The table below lists the longitudinal speed of sound and formation energy of 8 crystals that contain chromium. All values were calculated with HSE06 using the unnamed code.

```
crystal	structure	longitudinal speed of sound (km/s)	formation energy (eV/atom)
Cr2Al	I4/mmm	8.1	0.5374
CrNi4	I4/m	6.3	0.4477
Cr2N	P-31m	8.7	0.4103
V2CrFe	Heusler	7.8	0.2825
VCrNi8	P4/m	6.2	0.2093
CrMoP2	P-6m2	8.3	-0.3774
CrMoP2	P-3m1	8.3	-0.3805
TaCrN	P4/nmm	7.0	-0.5470
```

The formation energy ranges from -0.5470 eV/atom for TaCrN to 0.5374 eV/atom for Cr2Al. The formation energy and the longitudinal speed of sound do not appear to be related in any clear way for the crystals listed here.